Calculated maximum atomic spin moment and maximum gap near the Fermi level for point defects in crystals that contain magnesium

We used VASP 6.6.1 with mBJ to calculate the maximum atomic spin moment and maximum gap near the Fermi level of 10 point defects in crystals that contain magnesium, and the table summarizes what came out. The geometries used here come from earlier relaxations with r2SCAN.

| crystal | crystal structure | defect | max. spin moment of an atom (μB) | max. gap near the Fermi level (eV) |
|---|---|---|---|---|
| MgCr2O4 | spinel | 12.5% Mn | 3.59 | 1.880 |
| MgTiN2 | Pnma | 12.5% V | 0.84 | 1.114 |
| Mg2FeH6 | Fm-3m | Mg vacancy, cell of 35 atoms | 0.56 | 1.825 |
| Mg4CdO5 | I-4m2 | 10% N | 0.56 | 3.010 |
| Mg2OsH6 | Fm-3m | Sc-doped, cell of 72 atoms | 0.33 | 3.387 |
| Mg2ZnO3 | P-3m1 | Zn vacancy, cell of 23 atoms | 0.27 | 4.824 |
| Mg3MoN4 | Pmn2_1 | Ag-doped, cell of 32 atoms | 0.26 | 2.275 |
| MgHgSe2 | P3m1 | Au-doped, cell of 36 atoms | 0.26 | 0.829 |
| Mg3ZnGe2O8 | R-3m | Sb-doped, cell of 28 atoms | 0.22 | 1.868 |
| MgH2 | rutile | Mg vacancy, cell of 47 atoms | 0.17 | 4.568 |

Across this set, knowing the maximum atomic spin moment of a crystal says little about its maximum gap near the Fermi level.